Listed below are the longitudinal speed of sound, bulk modulus and mean nearest-neighbour distance of 10 crystals of three elements, as calculated using SevenNet-l3i5 and the SevenNet code. Unlike the other columns, the mean atomic mass is determined by the formula alone and is not a result of the calculations.

| crystal | mean atomic mass (u) | longitudinal speed of sound (km/s) | bulk modulus (GPa) | mean nearest-neighbour distance (Å) |
|---|---|---|---|---|
| HfNbN2 (P-6m2) | 75 | 6.23 | 248.67 | 2.2451 |
| Al2RhRu (Pm) | 64 | 6.08 | 197.35 | 2.5758 |
| Hf3Ge3N8 (R-3m) | 62 | 6.11 | 183.67 | 1.9934 |
| Fe2Co2Ni (R3m) | 58 | 5.56 | 153.34 | 2.4743 |
| GaBiO4 (P3_121) | 57 | 2.00 | 16.25 | 1.8914 |
| HfTiO4 (I4_1md) | 48 | 7.01 | 210.47 | 1.9854 |
| Co6Si5Ge (Pmm2) | 47 | 6.08 | 173.18 | 2.3283 |
| AlFe3C (Pm-3m) | 41 | 6.92 | 199.99 | 2.0329 |
| Cr2MoN3 (P-62c) | 40 | 8.48 | 346.97 | 2.0775 |
| Al3NiN (Pm-3m) | 31 | 8.63 | 235.12 | 2.1117 |

Of all entries, Al3NiN shows the highest longitudinal speed of sound, 8.63 km/s, and GaBiO4 the lowest, 2.00 km/s. In general, a higher longitudinal speed of sound is accompanied by a higher bulk modulus. Not all crystals follow this pattern. The longitudinal speed of sound is higher for HfTiO4 (7.01 km/s) than for HfNbN2 (6.23 km/s), whereas the bulk modulus of HfTiO4 (210.47 GPa) is lower than that of HfNbN2 (248.67 GPa). Averaged over the 4 crystals that contain nitrogen, the longitudinal speed of sound is 7.36 km/s, and over the others 5.61 km/s.